We calculate the mean nearest-neighbour distance and density of 8 crystals of space group I4/mmm with MACE-MPA-0 in MACE 0.3.16 and collect the values in the table below. The formula alone fixes the mean atomic mass, so it is not a calculated result.

\begin{tabular}{lrrr}
\hline
crystal & mean nearest-neighbour distance (Å) & mean atomic mass (u) & density (g/cm³) \\
\hline
SrLi2Ta2O7 & 2.0569 & 48 & 6.441 \\
Sr2ZnN2 & 2.1265 & 54 & 4.597 \\
Sr3Ru2O7 & 2.1403 & 48 & 5.914 \\
Mg2InPO2 & 2.1982 & 38 & 4.281 \\
LaNi2As2 & 2.5472 & 81 & 7.760 \\
TaCo3 & 2.5731 & 89 & 12.046 \\
LaRh2Si2 & 2.5924 & 80 & 7.473 \\
TaGa3 & 2.6760 & 98 & 10.327 \\
\hline
\end{tabular}

Crystals with a larger mean nearest-neighbour distance mostly have a higher mean atomic mass as well. Mg2InPO2 breaks the pattern relative to Sr2ZnN2. Its mean nearest-neighbour distance is larger (2.1982 Å against 2.1265 Å), and still its mean atomic mass is lower (38 u against 54 u).